# On the density, mean nearest-neighbour distance and maximum zone-centre phonon frequency without LO shift of crystals that contain oxygen

For 15 crystals that contain oxygen, the density, mean nearest-neighbour distance and maximum zone-centre phonon frequency without LO shift were calculated with MACE-MPA-0, using MACE. The results are collected in the following table.

| crystal | structure | density (g/cm³) | mean nearest-neighbour distance (Å) | max. phonon at Γ, no LO shift (cm⁻¹) |
|---|---|---|---|---|
| KHf2BiO6 | I-42m | 8.4 | 2.195 | 748.36 |
| BaRu2PbO6 | Imm2 | 8.1 | 2.142 | 539.41 |
| Li2Ta2PbO7 | I4/mmm | 7.7 | 2.063 | 757.52 |
| SrRhPbO4 | I4mm | 7.6 | 2.137 | 556.33 |
| ZrHfNb2O8 | P2/m | 7.4 | 2.186 | 621.25 |
| BaAl2PbO6 | P4/mmm | 6.9 | 2.086 | 615.89 |
| ZrHfNb2O8 | C2/m | 6.4 | 2.083 | 618.29 |
| TeO2 | rutile | 5.9 | 2.208 | 502.95 |
| Li2SnPbO4 | P-6m2 | 5.8 | 2.131 | 574.43 |
| LaScAl2O6 | Imm2 | 5.3 | 1.977 | 725.99 |
| NaAgO | R3m | 5.1 | 2.372 | 326.46 |
| ZrO2 | I4_1/amd | 4.5 | 2.107 | 540.85 |
| Sc3NO3 | R-3m | 3.7 | 2.070 | 651.93 |
| Mg2ScNbO6 | P4/mmm | 3.6 | 2.094 | 795.56 |
| Na6CO | P-6m2 | 1.8 | 2.608 | 299.13 |

The highest maximum zone-centre phonon frequency without LO shift in the table was that of Mg2ScNbO6, 795.56 cm⁻¹, and the lowest was that of Na6CO, 299.13 cm⁻¹. Where the maximum zone-centre phonon frequency without LO shift was higher, the mean nearest-neighbour distance was mostly smaller.

An exception was found in KHf2BiO6 and BaAl2PbO6. Although the maximum zone-centre phonon frequency without LO shift was higher for KHf2BiO6 (748.36 cm⁻¹) than for BaAl2PbO6 (615.89 cm⁻¹), the mean nearest-neighbour distance of KHf2BiO6 was larger: 2.195 Å against 2.086 Å. For the 3 crystals that contain scandium, the mean maximum zone-centre phonon frequency without LO shift was 724.49 cm⁻¹. For the rest of the table it was 558.41 cm⁻¹.